The distance to the site's neighbours and change in volume per atom given here for 10 gallium-doped crystals that contain sulfur came from PBEsol calculations run in Quantum ESPRESSO.

```
crystal	crystal structure	defect	mean distance to neighbours (Å)	change in volume (%)
TiSnS4	I-4	Ga-doped, cell of 30 atoms	2.2786	-1.61
ZnHgTeS	P3m1	Ga-doped, cell of 32 atoms	2.3549	-0.66
Cd3HgS4	P-43m	Ga-doped, cell of 32 atoms	2.3229	-0.57
CdHgS2	R3m	Ga-doped, cell of 28 atoms	2.3216	-0.45
Cd2HgSeS2	P3m1	Ga-doped, cell of 24 atoms	2.4217	-0.43
Zn2Cd2SeS3	Cm	Ga-doped, cell of 32 atoms	2.4198	-0.27
Mn2ZnS4	spinel	Ga-doped, cell of 28 atoms	2.2941	-0.03
ScAl2InS6	R3	Ga-doped, cell of 40 atoms	2.4767	0.35
TiS2	I4_1/amd	Ga-doped, cell of 24 atoms	2.4512	0.89
ZnHgSeS	P3m1	Ga-doped, cell of 36 atoms	2.4493	1.15
```

The largest distance to the site's neighbours in the table belonged to Ga-doped ScAl2InS6 (2.4767 Å), the smallest to Ga-doped TiSnS4 (2.2786 Å). In most pairs of crystals, the one with the larger change in volume per atom also had the larger distance to the site's neighbours. Ga-doped Mn2ZnS4 and Ga-doped ZnHgTeS did not fit this. The change in volume per atom of Ga-doped Mn2ZnS4 was larger (-0.03 % against -0.66 %), but its distance to the site's neighbours, 2.2941 Å, was smaller than the 2.3549 Å of Ga-doped ZnHgTeS. Averaged over the 3 crystals that contain selenium, the distance to the site's neighbours was 2.4303 Å. For the remaining crystals the mean was 2.3571 Å.